Tabulated electron affinity, ionisation energy and minimum direct gap of films with (11-20) faces

Listed below are 15 films with (11-20) faces together with their electron affinity, ionisation energy and minimum direct gap, as calculated with HSE06 using VASP. All calculations start from structures relaxed beforehand with PBE.

```
crystal            crystal structure                    film  electron affinity (eV)  ionisation energy (eV)  minimum direct gap (eV)
ZnBeO2(11-20)                   P3m1                   8.9 Å                    3.03                     7.1                    4.079
NaAgBrCl(11-20)                  R3m                   6.2 Å                    2.62                     6.5                    3.897
ZnS(11-20)                       R3m                   7.7 Å                    3.14                     6.9                    3.764
AlGaPN(11-20)                   P3m1                   3.5 Å                    2.86                     6.2                    3.369
GaInP2(11-20)                   P3m1                   4.0 Å                    3.46                     6.1                    2.728
ZnHgTeSe(11-20)                  R3m                   4.4 Å                    3.48                     6.0                    2.521
AlGa2SbAs2(11-20)               P3m1                   4.2 Å                    3.47                     5.6                    2.249
Cd3TeSeS(11-20)                 P3m1                   8.8 Å                    3.98                     6.1                    2.156
Pb3SeS2(11-20)                 P-3m1                   8.6 Å                    3.15                     5.1                    2.022
Pb2TeSe(11-20)                  R-3m                   9.0 Å                    3.60                     5.2                    1.585
GaInSb2(11-20)                  P3m1                   6.8 Å                    4.19                     5.3                    1.541
MgAl2N2(11-20)                  R-3m                   7.6 Å                    3.16                     4.3                    1.514
In2B2SbP3(11-20)                   –  7 Å, Sb at the surface                    4.01                     5.0                    1.300
K4ZnP2(11-20)                   R-3m                  11.3 Å                    1.88                     3.0                    1.114
InBPN(11-20)                     R3m                   8.5 Å                    4.32                     5.2                    0.908
```

The ionisation energy ranges from 3.0 eV for K4ZnP2(11-20) to 7.1 eV for ZnBeO2(11-20). In general, a higher ionisation energy goes with a larger minimum direct gap, although the trend is not strict. The trend does not hold for InBPN(11-20) and MgAl2N2(11-20). Although the ionisation energy of InBPN(11-20) is higher, at 5.2 eV compared with 4.3 eV, its minimum direct gap is smaller: 0.908 eV against 1.514 eV. A further exception is GaInSb2(11-20) against Pb3SeS2(11-20): its ionisation energy is higher (5.3 eV against 5.1 eV), yet its minimum direct gap is smaller (1.541 eV against 2.022 eV).